**Computed maximum shift of a host atom and defect formation energy for arsenic vacancies in crystals that contain arsenic**

In this table, 18 arsenic vacancies in crystals that contain arsenic appear with their maximum shift of a host atom and defect formation energy. None of the numbers were measured. All were calculated with PBE in GPAW 26.7.0.

| crystal | crystal structure | defect | max. shift of a host atom (Å) | defect formation energy (eV) |
|---|---|---|---|---|
| MgCuAs | P4/nmm | As vacancy, cell of 23 atoms | 0.131 | 1.87 |
| NaMnAs | P4/nmm | As vacancy, cell of 23 atoms | 0.138 | 3.29 |
| Al4AsP3 | R3m | As vacancy, cell of 31 atoms | 0.170 | 3.76 |
| LiBeAs | P4/nmm | As vacancy, cell of 47 atoms | 0.179 | 3.34 |
| AlAs | wurtzite | As vacancy, cell of 35 atoms | 0.369 | 3.81 |
| AlGa7As8 | Cm | As vacancy (site 2 of 6), cell of 31 atoms | 0.413 | 2.88 |
| ZnGeAs2 | I-42d | As vacancy, cell of 31 atoms | 0.446 | 1.77 |
| Al8GaInAs10 | Cm | As vacancy (site 8 of 10), cell of 39 atoms | 0.471 | 3.87 |
| AlGa5As6 | C222 | As vacancy (next to 1 Al and 3 Ga), cell of 23 atoms | 0.474 | 3.14 |
| In4As3P | R3m | As vacancy (site 2 of 3), cell of 31 atoms | 0.476 | 2.26 |
| AlGa2As3 | I-4m2 | As vacancy (next to 4 Ga), +1% biaxial strain in the (001) plane, cell of 29 atoms | 0.530 | 3.34 |
| Ga5In2As7 | Cm | As vacancy (site 7 of 7), cell of 27 atoms | 0.539 | 3.03 |
| Ga3AlAs4 | Pm | As vacancy (site 2 of 4), cell of 31 atoms | 0.554 | 3.24 |
| AlGa2SbAs2 | Imm2 | As vacancy (next to 4 Ga), cell of 29 atoms | 0.561 | 3.10 |
| Al2AsP | P3m1 | As vacancy, cell of 35 atoms | 0.573 | 3.85 |
| GeAs | I4mm | As vacancy, cell of 31 atoms | 0.608 | 0.97 |
| Sr2TlAsI2 | P-6m2 | As vacancy, +0.75% biaxial strain in the (0001) plane, cell of 23 atoms | 0.651 | 2.08 |
| Ga2SbAs | P3m1 | As vacancy, cell of 35 atoms | 2.544 | 2.29 |

As far as this table goes, maximum shift of a host atom does not follow defect formation energy in any clear way. For the As vacancy in In4As3P the defect formation energy is 2.26 eV, for the As vacancy in Ga2SbAs it is 2.29 eV, almost the same. The maximum shift of a host atom differs clearly, with 0.476 Å for the As vacancy in In4As3P and 2.544 Å for the As vacancy in Ga2SbAs. Defect energies refer to atoms exchanged with the pure elements, and every defect is neutral.